# Point defects in crystals that contain oxygen compared by maximum shift of a host atom and maximum gap near the Fermi level

Calculated values of maximum shift of a host atom and maximum gap near the Fermi level for 10 point defects in crystals that contain oxygen are collected in the table. The calculations used PBE+D3 in CP2K 2026.2.

<table>
<tr><th>crystal</th><th>crystal structure</th><th>defect</th><th>max. shift of a host atom (Å)</th><th>max. gap near the Fermi level (eV)</th></tr>
<tr><td>Si2SnO6</td><td>C2</td><td>O vacancy (site 2 of 3), cell of 35 atoms</td><td>0.43</td><td>2.96</td></tr>
<tr><td>TeO2</td><td>P4_32_12</td><td>O vacancy, cell of 23 atoms</td><td>0.31</td><td>1.31</td></tr>
<tr><td>SnO</td><td>–</td><td>O vacancy, sheet, cell of 35 atoms</td><td>0.30</td><td>1.36</td></tr>
<tr><td>SiGeSn2O8</td><td>C2/m</td><td>Si-on-Sn antisite, cell of 36 atoms</td><td>0.24</td><td>0.81</td></tr>
<tr><td>SiGeO4</td><td>Pc</td><td>Ge-on-Si antisite, cell of 24 atoms</td><td>0.16</td><td>3.99</td></tr>
<tr><td>GeO2</td><td>P4_2/mnm</td><td>O vacancy, cell of 23 atoms</td><td>0.11</td><td>1.12</td></tr>
<tr><td>SnO2</td><td>P4_2/mnm</td><td>O vacancy, cell of 23 atoms</td><td>0.08</td><td>0.84</td></tr>
<tr><td>LiGeBO4</td><td>I-4</td><td>Cu interstitial, cell of 36 atoms</td><td>0.08</td><td>1.36</td></tr>
<tr><td>MgZn3O4</td><td>Pm-3m</td><td>Mg-on-Zn antisite, cell of 32 atoms</td><td>0.03</td><td>1.13</td></tr>
<tr><td>La2SO2</td><td>P-3m1</td><td>S vacancy, cell of 29 atoms</td><td>0.02</td><td>2.35</td></tr>
</table>

Of the crystals in the table, the O vacancy in Si2SnO6 has the largest maximum shift of a host atom, 0.43 Å, and the S vacancy in La2SO2 the smallest maximum shift of a host atom, 0.02 Å. Comparing the maximum shift of a host atom with the maximum gap near the Fermi level row by row gives no clear pattern.